### Computed mean nearest-neighbour distance, minimum direct gap and ionisation energy of films with (010) faces that contain oxygen

Here we have 16 films with (010) faces that contain oxygen, and for each of them the mean nearest-neighbour distance, minimum direct gap and ionisation energy as calculated with PBEsol. The calculations were run in VASP 6.6.1.

| crystal | crystal structure | film | mean nearest-neighbour distance (Å) | minimum direct gap (eV) | ionisation energy (eV) |
|---|---|---|---|---|---|
| TiO2(010) | Pbca | 4.6 Å | 1.82 | 3.43 | 8.1 |
| Cs2BrClO6(010) | Cm | 6.4 Å | 1.88 | 4.42 | 6.4 |
| Si2N2O(010) | Cmc2_1 | 11.0 Å | 1.65 | 3.25 | 6.6 |
| HfZn2SnO6(010) | P2_1/c | 10.7 Å | 1.98 | 1.79 | 6.4 |
| SnSiO4(010) | Cmmm | 9.7 Å | 1.85 | 1.38 | 7.0 |
| MgV2O6(010) | C2/m | 3.5 Å | 1.72 | 2.50 | 7.4 |
| MgZn2O3(010) | Imm2 | 9.7 Å | 1.92 | 1.78 | 6.2 |
| Mg2ZnO3(010) | Immm | 4.2 Å | 2.10 | 2.34 | 5.1 |
| Hf2TiO6(010) | – | 8 Å, Ti at the surface | 1.94 | 2.31 | 4.8 |
| ZrHfO4(010) | Pmmn | 8.9 Å | 2.05 | 3.12 | 5.1 |
| Ta2O5(010) | Cmmm | 6.5 Å | 1.93 | 2.92 | 5.6 |
| Y2HfGeO7(010) | Cm | 9.3 Å | 1.90 | 3.75 | 5.8 |
| Ca2SnO4(010) | Pbam | 14.5 Å | 2.14 | 2.76 | 5.1 |
| TiSiO4(010) | Cmmm | 9.5 Å | 1.82 | 0.56 | 7.4 |
| MgZnO2(010) | Cm | 8.2 Å | 1.92 | 2.06 | 5.7 |
| HfSnO4(010) | Cmmm | 6.8 Å | 1.99 | 2.72 | 7.6 |

In this set, the minimum direct gap does not follow the mean nearest-neighbour distance in any recognisable way. Averaged over the 3 crystals that contain silicon, the minimum direct gap comes to 1.73 eV. For the remaining crystals the mean is 2.76 eV.